Effective electron masses in crystals of space group Pm

This table covers 12 crystals of space group Pm. Its columns give the effective electron masses. The numbers come from mBJ calculations run in VASP. The structures used here were not relaxed with the same method. They were relaxed beforehand with PBE. The average atomic mass is given for reference. It follows from the formula of each crystal.

```
crystal        mean atomic mass (u)  electron mass (mₑ)
Al4GaInN6                     31.38               0.292
ZrSi2GeO8                     29.00               0.872
Mg3Zn4CdS8                    43.96               0.309
Mg3Zn4CdSe8                   67.41               0.224
AlGa2BAs4                     59.62               0.242
ScAlGa2As4                    63.88               0.114
Si3Ge3N8                      29.59               0.385
AlGa3In2N6                    45.82               0.193
ZnBeCd2Se4                    76.89               0.201
ZnCd2HgTe2Se2                112.99               0.121
Cd5HgTe3S3                   103.47               0.168
MgZn2CdSn2O8                  45.21               0.343
```

A pattern appears when we sort by effective electron mass. As the effective electron mass becomes larger, the mean atomic mass mostly becomes lower. Some crystals may break the pattern. The trend has exceptions, and Mg3Zn4CdSe8 and AlGa3In2N6 are one example. Mg3Zn4CdSe8 has a larger effective electron mass than AlGa3In2N6 (0.224 mₑ versus 0.193 mₑ). Still, the mean atomic mass of Mg3Zn4CdSe8 is higher (67.41 u versus 45.82 u). Let us start with the effective electron mass. ZrSi2GeO8 has the largest effective electron mass in the table, at 0.872 mₑ. ScAlGa2As4 has the smallest, at 0.114 mₑ.